# Crystals of space group P6_3mc that contain sulfur: calculated band gap and mean nearest-neighbour distance

For 15 crystals of space group P6_3mc that contain sulfur, the band gap and mean nearest-neighbour distance were calculated with rev-vdW-DF2 using CP2K 2026.2, and the results are collected in the following table. Of the quantities in the table, the mean atomic mass is the one that follows from the formula rather than from a calculation.

| crystal | band gap (eV) | mean atomic mass (u) | mean nearest-neighbour distance (Å) |
|---|---|---|---|
| PtS2 | 0.8 | 86.4 | 2.4030 |
| TiS2 | 0.0 | 37.3 | 2.4244 |
| WS2 | 0.0 | 82.7 | 2.4297 |
| ReSeS | 0.0 | 99.1 | 2.4485 |
| WSeS | 0.9 | 98.3 | 2.4649 |
| MoSeS | 0.8 | 69.0 | 2.4678 |
| TiSeS | 0.0 | 53.0 | 2.4875 |
| TaSeS | 0.0 | 97.3 | 2.5203 |
| NbSeS | 0.0 | 68.0 | 2.5320 |
| WTeS | 0.5 | 114.5 | 2.5427 |
| HfS2 | 1.1 | 80.9 | 2.5429 |
| CdS | 0.9 | 72.2 | 2.5707 |
| ZrS2 | 0.9 | 51.8 | 2.5721 |
| ZrSeS | 0.0 | 67.4 | 2.6347 |
| SnSeS | 0.0 | 76.6 | 2.7750 |

The mean nearest-neighbour distance and the mean atomic mass do not appear to be related in any consistent way for these crystals. NbSeS and WTeS have almost the same mean nearest-neighbour distance, 2.5320 Å and 2.5427 Å, yet their values of the mean atomic mass differ clearly, at 68.0 u and 114.5 u.